For 13 crystals that contain aluminium we now have Poisson's ratio and formation energy, calculated at the MACE-MPA-0 level in MACE 0.3.16. They are all in the table. These results don't settle whether each crystal can be made. Some of them exist only on paper.

\begin{tabular}{lrrr}
\hline
crystal & structure & Poisson's ratio & formation energy (eV/atom) \\
\hline
HfTi3Al2C2 & P3m1 & 0.241 & -0.71 \\
V3MnAl2B4 & Cm & 0.244 & -0.61 \\
HfAl2SnO6 & P4/mmm & 0.253 & -2.60 \\
LiAlO2 & P4\_12\_12 & 0.254 & -2.87 \\
Al5NiCu4 & Cm & 0.267 & -0.31 \\
MgAl2N2 & R-3m & 0.296 & -0.96 \\
Al4SbP3 & Amm2 & 0.304 & -0.46 \\
InAlN2 & P3m1 & 0.308 & -0.60 \\
Y2AlInO6 & R3 & 0.315 & -2.98 \\
AlCd2Ni & Pm & 0.330 & -0.06 \\
AlIn3Cd2O8 & R-3m & 0.335 & -1.82 \\
Gd2AlGaO6 & R3 & 0.337 & -3.00 \\
AlIn5Ag6O12 & P-31m & 0.348 & -1.32 \\
\hline
\end{tabular}

Knowing the formation energy here doesn't tell you much about the Poisson's ratio. Splitting the table: the 4 crystals that contain indium average 0.327 in Poisson's ratio, the rest 0.281.